This table gives calculated values of the band gap, layer spacing and interlayer binding energy for 6 sheets that contain tellurium. All values come from LDA calculations run in CP2K 2026.2.

| crystal | form | band gap (eV) | layer spacing (Å) | binding energy of the two layers (J/m²) |
|---|---|---|---|---|
| GeBi2Te4 | parallel, Te over a deeper Te | 0.0 | 13.710 | 0.2847 |
| TiTe2 | turned 180°, Te over a deeper Te | 0.0 | 6.676 | 0.2645 |
| VTe2 | turned 180°, Te over Te | 0.0 | 7.431 | 0.1254 |
| Bi2Te3 | parallel, Te over Te | 0.7 | 11.281 | 0.1099 |
| MoTe2 | parallel, Te over Te | 1.1 | 7.753 | 0.1036 |
| InTe | parallel, Te over Te | 1.2 | 9.619 | 0.0687 |

Crystals with a higher interlayer binding energy tend to have a smaller band gap.